**Computed maximum gap near the Fermi level and maximum atomic spin moment across point defects in crystals that contain oxygen**

Collected here are the maximum gap near the Fermi level and maximum atomic spin moment of 10 point defects in crystals that contain oxygen, as obtained from PBE calculations in GPAW 26.7.0.

\begin{tabular}{lrrrr}
\hline
crystal & crystal structure & defect & max. gap near the Fermi level (eV) & max. spin moment of an atom (μB) \\
\hline
ZrHf3O8 & Pmm2 & Ta-doped, cell of 24 atoms & 3.88 & 0.66 \\
SiO2 & C2 & 25\% Ag & 3.37 & 0.22 \\
ScNbO4 & Pmc2\_1 & Sc vacancy, cell of 23 atoms & 2.45 & 0.34 \\
Mg4ZnO5 & R-3m & Cu-doped, cell of 40 atoms & 1.80 & 0.61 \\
SnSiO4 & P-42\_1m & Sn vacancy, cell of 23 atoms & 1.70 & 0.33 \\
ZrV2H2O6 & – & H vacancy, sheet, cell of 32 atoms & 1.68 & 0.84 \\
MgZn2O3 & P3m1 & Mg vacancy, +0.75\% biaxial strain in the (0001) plane, cell of 23 atoms & 1.30 & 0.26 \\
Hf2VAlO8 & I-4 & V-on-Hf antisite (site 1 of 2), cell of 24 atoms & 1.22 & 0.83 \\
ZnSnO3 & R3c & Bi-doped, cell of 40 atoms & 0.79 & 0.14 \\
ScFeO3 & R32 & Pt-doped, cell of 40 atoms & 0.21 & 3.97 \\
\hline
\end{tabular}

Here, maximum gap near the Fermi level and maximum atomic spin moment vary without any clear connection between them. With 3.88 eV, Ta-doped ZrHf3O8 shows the largest maximum gap near the Fermi level of the set, whereas Pt-doped ScFeO3, at 0.21 eV, shows the smallest maximum gap near the Fermi level.